Calculations with vdW-DF-cx in VASP gave net spin moment per atom, degree of spin polarisation near the Fermi level and density of states near the Fermi level for 6 crystals of three elements. The results are listed below. The structures used here come from a relaxation with PBE+D3(BJ). That step came first.

```
crystal	structure	net moment per atom (μB)	degree of spin polarisation (%)	DOS within 0.2 eV of the Fermi level (states/eV per atom)
VSnSe4	P2/m	0.121	41	0.57
VAlTe4	P-6m2	0.139	30	0.59
ScVTe4	P-6m2	0.150	3	0.59
VPtTe4	P2/m	0.266	47	0.61
VInTe4	P-6m2	0.222	6	0.78
V2Se3S	P3m1	0.266	25	0.49
```

Here the net spin moment per atom says little about the density of states near the Fermi level. No clear trend is seen. The density of states near the Fermi level is highest for VInTe4 (0.78 states/eV per atom) and lowest for V2Se3S (0.49 states/eV per atom).